**Crystals of space group P3m1 that contain sulfur: minimum optical phonon frequency, lattice parameter a, density and maximum zone-centre phonon frequency without LO shift**

This screening covers 8 crystals of space group P3m1 that contain sulfur. For each crystal, the minimum optical phonon frequency, lattice parameter a, density and maximum zone-centre phonon frequency without LO shift were computed at the optB88-vdW level using SIESTA.

```
crystal,min. optical phonon at Γ (cm⁻¹),a (Å),density (g/cm³),"max. phonon at Γ, no LO shift (cm⁻¹)"
CdHgS2,26.2,4.2293,5.84,285.9
Zn6Te2Se3S,26.3,4.1136,5.16,327.2
Ga3InSe2S2,16.4,3.8233,4.44,317.4
ZrSeS,111.0,3.7449,4.58,302.4
HfSeS,102.5,3.7080,6.69,299.0
ZrHfSeS3,25.3,3.6840,5.32,325.0
TiSeS,118.0,3.4995,4.17,344.5
MoSeS,139.9,3.2925,5.81,366.1
```

Of all crystals listed, CdHgS2 has the largest lattice parameter a (4.2293 Å). MoSeS has the smallest lattice parameter a (3.2925 Å). In this table, the maximum zone-centre phonon frequency without LO shift mostly falls as the lattice parameter a rises. A few crystals may depart from this.

Zn6Te2Se3S and HfSeS run against this trend. Zn6Te2Se3S has the larger lattice parameter a (4.1136 Å against 3.7080 Å). Yet its maximum zone-centre phonon frequency without LO shift is higher, at 327.2 cm⁻¹ against 299.0 cm⁻¹. In the series TiSeS 3.4995 Å, ZrSeS 3.7449 Å, HfSeS 3.7080 Å, one element moves down its group. The lattice parameter a does not change in one direction throughout.